For 6 crystals of two elements, density of states at the Fermi level, elastic constant C44 and Poisson's ratio were calculated with r2SCAN, using the unnamed plane-wave code. The table gives the results.

| crystal | structure | DOS at the Fermi level (states/eV per atom) | C44 (GPa) | Poisson's ratio |
|---|---|---|---|---|
| VSi | rock salt | 0.917 | 0.6 | 0.414 |
| WPb2 | P6_422 | 0.616 | 40.5 | 0.344 |
| CdTe | rock salt | 0.420 | 19.4 | 0.317 |
| VN | rock salt | 0.867 | 142.3 | 0.278 |
| MoSb | CsCl type | 0.836 | 88.4 | 0.276 |
| NbC | rock salt | 0.359 | 177.3 | 0.224 |

Of all entries, NbC shows the highest elastic constant C44 (177.3 GPa) and VSi the lowest (0.6 GPa). Poisson's ratio and elastic constant C44 tend to move in opposite directions. A higher Poisson's ratio usually comes with a lower elastic constant C44. WPb2 and CdTe go against this. WPb2 has the higher Poisson's ratio (0.344 against 0.317), yet its elastic constant C44 is higher: 40.5 GPa against 19.4 GPa.